# Computed lattice parameter c, mean nearest-neighbour distance, elastic constant C13 and longitudinal speed of sound of crystals of space group P6_3mc that contain carbon

The table that follows gives calculated values of lattice parameter c, mean nearest-neighbour distance, elastic constant C13 and longitudinal speed of sound for 8 crystals of space group P6_3mc that contain carbon. All calculations were run in UPET with PET-OMAD-S.

| crystal | c (Å) | mean nearest-neighbour distance (Å) | C13 (GPa) | longitudinal speed of sound (km/s) |
|---|---|---|---|---|
| TaInC2 | 10.96 | 2.0559 | 110 | 4.85 |
| TaGaC2 | 10.70 | 2.0214 | 99 | 5.35 |
| NbInC2 | 10.89 | 2.0532 | 106 | 5.57 |
| NbAlWC | 13.65 | 2.2879 | 136 | 5.79 |
| TiAlWC | 13.56 | 2.2636 | 106 | 6.15 |
| VGaC2 | 10.18 | 1.8992 | 116 | 6.84 |
| NbAlC2 | 10.20 | 2.0212 | 124 | 6.94 |
| MoSiC2 | 11.12 | 1.9196 | 143 | 7.63 |

The highest elastic constant C13 in the table, 143 GPa, belongs to MoSiC2, whereas TaGaC2 has the lowest, 99 GPa. A higher elastic constant C13 generally goes along with a higher longitudinal speed of sound in this table. Counter to this trend, the elastic constant C13 of NbAlWC (136 GPa) is higher than that of VGaC2 (116 GPa), and yet the longitudinal speed of sound of NbAlWC (5.79 km/s) is lower than that of VGaC2 (6.84 km/s).